## Summary: formation energy, volume per atom and density of crystals of space group Cm

I calculated the formation energy, volume per atom and density of 11 crystals of space group Cm with PET-MAD-S 1.6+D3(BJ), using UPET, and the values are collected below. I list the mean atomic mass for reference. It comes from the formula, not from the calculations.

```
crystal     formation energy (eV/atom)  mean atomic mass (u)  volume per atom (Å³)  density (g/cm³)
W2SeS3                          -0.920                  90.5                18.496             8.12
AsPN2Cl4                        -0.478                  34.5                23.477             2.44
Al5Ga3N8                        -1.328                  28.5                10.679             4.43
GaIn5Se6                        -0.664                  93.1                28.465             5.43
Al2B3As2P3                      -0.250                  32.9                15.340             3.56
Sb4Te4SeS                       -0.178                 110.8                30.177             6.10
AsPN2F4                         -1.521                  26.2                13.960             3.12
AlIn2AsP2                       -0.444                  65.6                24.368             4.47
Bi4TeSe3S2                      -0.455                 126.5                28.618             7.34
AsPI4N2                         -0.120                  80.2                34.325             3.88
AlGa2In3N6                      -0.541                  49.6                13.061             6.30
```

W2SeS3 has the highest density in the table (8.12 g/cm³), and AsPN2Cl4 has the lowest density (2.44 g/cm³). In general, where the density is higher, the mean atomic mass tends to be higher too.

One exception is W2SeS3: its density is higher than that of Sb4Te4SeS (8.12 g/cm³ against 6.10 g/cm³), yet its mean atomic mass is lower (90.5 u against 110.8 u). The lower density of Sb4Te4SeS comes from the room its atoms occupy. Its volume per atom is 30.177 Å³, compared with 18.496 Å³ for W2SeS3, and this outweighs its heavier atoms. Taking the 3 crystals that contain sulfur separately, I get a mean density of 7.19 g/cm³. The other crystals average 4.20 g/cm³.